Elastic constant C13, formation energy and elastic constant C11 for a set of crystals that contain oxygen

The elastic constant C13, formation energy and elastic constant C11 given below were computed for 17 crystals that contain oxygen at the MACE-MPA-0 level, with MACE 0.3.16 used for all runs.

| crystal | C13 (GPa) | formation energy (eV/atom) | C11 (GPa) |
|---|---|---|---|
| NaAg7O4 (R-3m) | 52 | -0.333 | 54 |
| LiAgO (R3m) | 56 | -0.899 | 87 |
| SrCdSn2O6 (R3) | 66 | -1.981 | 216 |
| GaAg2BiO4 (P-3m1) | 69 | -1.005 | 110 |
| KLuSn2O6 (P4/mmm) | 86 | -2.127 | 277 |
| Ba3ZrTi2O9 (P-3m1) | 91 | -3.271 | 286 |
| AlAu2BiO4 (P-3m1) | 92 | -1.212 | 122 |
| YScBi2O6 (R3) | 93 | -2.475 | 212 |
| Zn2Al3GaO8 (R-3m) | 103 | -2.559 | 326 |
| Ca2TaAlO6 (P4/mmm) | 103 | -3.151 | 369 |
| BaHfGa2O6 (P4/mmm) | 103 | -2.317 | 256 |
| Ti2AlCuO6 (R3) | 107 | -2.691 | 334 |
| LaTi2TaO8 (I-4m2) | 124 | -3.107 | 290 |
| La2YAl3O9 (P4/mmm) | 126 | -3.417 | 333 |
| NbGaO4 (I-4m2) | 128 | -2.376 | 261 |
| AgBO2 (I-42d) | 135 | -1.499 | 298 |
| ZrO2 (P4_2/mnm) | 145 | -3.482 | 238 |

The highest formation energy in the table is found for NaAg7O4 (-0.333 eV/atom), and the lowest formation energy for ZrO2 (-3.482 eV/atom). Where a crystal has a higher formation energy than another, its elastic constant C11 is in most cases lower. Exceptions exist, such as Zn2Al3GaO8 compared with ZrO2. The formation energy of Zn2Al3GaO8 (-2.559 eV/atom) is higher than that of ZrO2 (-3.482 eV/atom), but its elastic constant C11 (326 GPa) is higher than 238 GPa. Likewise, for AgBO2 and YScBi2O6 the formation energy is higher for AgBO2 (-1.499 eV/atom against -2.475 eV/atom), while the elastic constant C11 of AgBO2 is higher (298 GPa against 212 GPa). The 4 crystals that contain silver have a mean formation energy of -0.934 eV/atom. For the remaining crystals it is -2.628 eV/atom.